## Point defects in crystals that contain iron: calculated change in volume per atom and distance to the site's neighbours

For this numerical experiment the change in volume per atom and distance to the site's neighbours of 12 point defects in crystals that contain iron were calculated with PET-OMat-S, using UPET 0.3.1, and the results are collected in the following table.

| crystal | crystal structure | defect | change in volume (%) | mean distance to neighbours (Å) |
|---|---|---|---|---|
| CrFeTe2 | P3m1 | 16.7% In | 5.1 | 3.509 |
| TiFe2 | P6_3/mmc | 25% Mn | -2.1 | 2.782 |
| Fe3Pd3Pt2 | P-4m2 | 12.5% Zn | -0.5 | 2.731 |
| Fe4CoNiPt2 | Cm | 12.5% Ag | 0.4 | 2.685 |
| MnFe2Ni6Pt3 | Pmm2 | 16.7% Li | 0.3 | 2.623 |
| Fe3Ni2 | P4/mmm | 12.5% Pt | 2.6 | 2.582 |
| CrAl2FeCo4 | R-3m | 12.5% Cd | 1.6 | 2.573 |
| Fe2CoNi2 | I4/mmm | Al-doped, cell of 25 atoms | 0.8 | 2.538 |
| Fe | bcc | 12.5% Ta | 6.8 | 2.509 |
| FeCo | P3m1 | 8.33% Ni | -0.1 | 2.487 |
| Fe3Si | Fm-3m | Al-doped, cell of 32 atoms | 0.9 | 2.466 |
| ScTi3Fe8 | R3m | Cu-doped, cell of 36 atoms | 0.0 | 2.461 |

Of all the crystals listed, CrFeTe2 with 16.7% In shows the largest distance to the site's neighbours (3.509 Å) and Cu-doped ScTi3Fe8 the smallest (2.461 Å). The values of distance to the site's neighbours give no useful indication of the change in volume per atom within this set of crystals. With distance to the site's neighbours values of 2.538 Å and 2.509 Å, Al-doped Fe2CoNi2 and Fe with 12.5% Ta are nearly equal in this respect, while their change in volume per atom values, 0.8 % and 6.8 %, are clearly apart.